# Crystals that contain arsenic compared by elastic constant C11 and elastic constant C12

For 10 crystals that contain arsenic, the elastic constant C11 and elastic constant C12 were calculated with UPET 0.3.1 at the PET-OMat-S level and are given in the table.

```
crystal	C11 (GPa)	C12 (GPa)
NiIrAs (P4/nmm)	252.50	178
YAs (rock salt)	173.62	24
PtAs (NiAs type)	166.77	112
In3As2N (I-4m2)	112.69	29
AlBiAsP (P3m1)	86.00	31
ScAlIn2As4 (P3m1)	81.62	39
Hg4As2S (P4/mmm)	71.43	28
GaIn4As3N2 (R3m)	52.83	72
Li2Cd2AsN (R3m)	43.11	89
Sn3As4 (P6_3/m)	38.52	25
```

The values show no clear connection between elastic constant C11 and elastic constant C12. The elastic constant C11 ranges from 38.52 GPa for Sn3As4 to 252.50 GPa for NiIrAs.

Not all of these crystals are necessarily possible to make, and this is not shown by calculations of this kind. Some exist only on paper.